### Change in volume per atom, distance to the site's neighbours and maximum gap near the Fermi level in point defects in crystals that contain zinc

The table lists the change in volume per atom, distance to the site's neighbours and maximum gap near the Fermi level of 13 point defects in crystals that contain zinc, all calculated with HSE06 in the unnamed plane-wave code.

```
crystal	crystal structure	defect	change in volume (%)	mean distance to neighbours (Å)	max. gap near the Fermi level (eV)
ZnO	zinc blende	12.5% Pb	8.2	2.2496	1.74
Ba3ZnN2O	P4/mmm	As-doped, cell of 28 atoms	5.1	2.1943	1.65
Zn3N2	Ia-3	P-doped, cell of 40 atoms	3.5	2.3739	0.83
ZnTe	zinc blende	Sn-doped, cell of 32 atoms	3.1	3.0287	1.16
BaZn2O3	Immm	10% In	3.1	2.1501	2.67
Zn2PN3	Cmc2_1	8.33% Sb	1.9	1.9413	3.72
ZnSe	wurtzite	Ge-doped, cell of 36 atoms	1.9	2.6870	1.44
ZnGeP2	I-42d	Cd-doped, cell of 40 atoms	1.2	2.5180	1.95
ZnS	P6_3mc	4.17% Hg	1.1	2.5088	3.02
ZnSnP2	I-42d	Pb-doped, cell of 40 atoms	0.5	2.5883	1.51
ZnCu2GeS4	I-42m	Si-doped, cell of 40 atoms	-0.6	2.1504	1.83
ZnAlPS	R3m	B-doped, cell of 64 atoms	-1.3	2.0266	2.77
ZnWO4	P2/c	Ga-doped, cell of 24 atoms	-1.3	2.0355	4.21
```

The distance to the site's neighbours and the maximum gap near the Fermi level mostly move in opposite directions in this table. The tendency fails for ZnS with 4.17% Hg against Si-doped ZnCu2GeS4: the distance to the site's neighbours of ZnS with 4.17% Hg is larger (2.5088 Å versus 2.1504 Å), and still its maximum gap near the Fermi level is larger (3.02 eV versus 1.83 eV). Compare B-doped ZnAlPS and Ga-doped ZnWO4. Their distance to the site's neighbours nearly matches (2.0266 Å, 2.0355 Å), while the maximum gap near the Fermi level clearly differs (2.77 eV, 4.21 eV).